**Table of calculated mean nearest-neighbour distance and minimum direct gap: crystals of space group R-3m**

The table lists the mean nearest-neighbour distance and minimum direct gap of 6 crystals of space group R-3m, calculated with PBEsol in VASP.

```json
[
  {"crystal": "Pb5Se2S3", "mean nearest-neighbour distance (Å)": 2.982, "minimum direct gap (eV)": 0.2},
  {"crystal": "LuAl2CNO", "mean nearest-neighbour distance (Å)": 1.989, "minimum direct gap (eV)": 1.2},
  {"crystal": "NaCuBr2", "mean nearest-neighbour distance (Å)": 2.730, "minimum direct gap (eV)": 1.2},
  {"crystal": "SiC", "mean nearest-neighbour distance (Å)": 1.751, "minimum direct gap (eV)": 1.7},
  {"crystal": "Mg2NCl", "mean nearest-neighbour distance (Å)": 2.291, "minimum direct gap (eV)": 2.4},
  {"crystal": "SnSiO4", "mean nearest-neighbour distance (Å)": 1.688, "minimum direct gap (eV)": 2.8}
]
```

Where the mean nearest-neighbour distance is larger, the minimum direct gap is mostly smaller. Mg2NCl departs from this tendency: its mean nearest-neighbour distance is larger than that of LuAl2CNO (2.291 Å against 1.989 Å), yet its minimum direct gap is larger (2.4 eV against 1.2 eV). Pb5Se2S3 has the largest mean nearest-neighbour distance in the table, at 2.982 Å, and SnSiO4 the smallest, at 1.688 Å.